For 6 sheets that contain iron, we calculated work function and maximum atomic spin moment with r2SCAN as implemented in VASP, and the results are collected below. The crystal structures had been relaxed beforehand, using PBEsol.

```
crystal    work function (eV)  max. spin moment of an atom (μB)
MnFeP2S6                 5.33                             4.306
MnFeP2O6                 5.89                             4.498
VFeI6                    5.67                             3.724
MnFeP2Se6                5.06                             4.280
FeBr2                    5.15                             3.566
VFeBr6                   6.08                             3.846
```

Looking at the maximum atomic spin moment, MnFeP2O6 sits at the top with 4.498 μB, while FeBr2 is at the bottom with 3.566 μB. The maximum atomic spin moment and the work function appear to vary independently across this table. A mean maximum atomic spin moment of 4.361 μB holds for the 3 crystals that contain phosphorus, while the rest average 3.712 μB.